The band gaps of crystals of space group P2/c

The values in the table below are the band gaps of 10 crystals of space group P2/c, calculated with PBEsol using VASP. The crystal structures themselves had been relaxed beforehand with PBE. The mean atomic mass in the table is not a result of the calculations but follows directly from the formula.

```
crystal   band gap (eV)  mean atomic mass (u)
PdSn2Pb2          0.000                   152
TiVSi4            0.000                    35
Mn2SO4            0.327                    29
ZnWO4             2.699                    52
HfSnO4            3.070                    60
MgWO4             3.165                    45
YNbO4             3.345                    41
ZrSiO4            3.404                    31
HfGeO4            3.685                    53
ScTaO4            3.971                    48
```

As far as this table goes, the band gap shows no clear dependence on the mean atomic mass.